**Table of computed longitudinal speed of sound and bulk modulus for crystals that contain sulfur**

Calculations with MACE-MPA-0+D3(BJ) in MACE provided the longitudinal speed of sound and bulk modulus of the 20 crystals that contain sulfur collected in the following table.

\begin{tabular}{lrr}
\hline
crystal & longitudinal speed of sound (km/s) & bulk modulus (GPa) \\
\hline
RbNaS3 (Cmc2\_1) & 3.640 & 21.3 \\
Hg3TeS2 (C2) & 2.190 & 23.8 \\
Na3AsS4 (I-43m) & 4.162 & 31.4 \\
ZrCdAu6S6 (R3) & 2.466 & 31.5 \\
Rb2CdSeSO6 (R-3m) & 4.053 & 44.9 \\
Cd3Hg3Se5S (P3m1) & 3.010 & 45.6 \\
BaS (rock salt) & 4.348 & 45.6 \\
Ba2SeSO6 (Pm) & 4.257 & 50.6 \\
CdS (wurtzite) & 3.866 & 55.7 \\
Zn3Te2S (Cmc2\_1) & 3.970 & 56.2 \\
ZnHgS2 (P6\_3mc) & 3.958 & 66.9 \\
Sn4S7O (P1) & 4.490 & 72.3 \\
ZnS (wurtzite) & 5.340 & 77.6 \\
CdS (rock salt) & 4.619 & 81.8 \\
CuSiPS (R3m) & 5.942 & 95.1 \\
La4SeSO12 (C2) & 5.451 & 114.2 \\
LiNbSO (C2/m) & 6.317 & 115.1 \\
Lu2SO2 (Ima2) & 4.903 & 131.4 \\
Li4Nb4SO7 (Cm) & 6.911 & 152.4 \\
ZrHfSN2 (Cm) & 5.570 & 165.6 \\
\hline
\end{tabular}

Among the crystals in the table, ZrHfSN2 has the highest bulk modulus, at 165.6 GPa, and RbNaS3 has the lowest bulk modulus, at 21.3 GPa. A higher bulk modulus is, for the most part, accompanied by a higher longitudinal speed of sound. One deviation concerns ZnHgS2 and BaS. The bulk modulus is higher for ZnHgS2, at 66.9 GPa against 45.6 GPa, but the longitudinal speed of sound of ZnHgS2, 3.958 km/s, is lower than that of BaS, 4.348 km/s.